### Table of elastic constant C33, elastic constant C13 and Young's modulus for crystals of four elements

Listed below are the calculated elastic constant C33, elastic constant C13 and Young's modulus of 9 crystals of four elements. The calculations were done with LDA in GPAW 26.7.0.

```
crystal,structure,C33 (GPa),C13 (GPa),Young's modulus (GPa)
ZnHgTeSe,R3m,98,39.36,48.7
Na2MgZnAs2,P-4m2,77,22.39,63.2
Sr2ZrPbO6,P4/mmm,313,80.90,208.2
AlGaSbAs,P3m1,137,30.86,91.1
AlGa2SbP2,I-4m2,113,57.48,108.0
ZnCdSeS,P3m1,132,47.10,62.0
CaTaNO2,P4/mmm,478,98.53,321.6
WMoSe2S2,P-6m2,55,12.37,107.6
ZrTaCN,P4/mmm,675,119.68,505.6
```

In most cases, a higher elastic constant C13 goes together with a higher Young's modulus. A comparison of ZnHgTeSe with WMoSe2S2 runs against this tendency: ZnHgTeSe has a higher elastic constant C13 (39.36 GPa against 12.37 GPa), and yet its Young's modulus, 48.7 GPa, is lower than the 107.6 GPa of WMoSe2S2.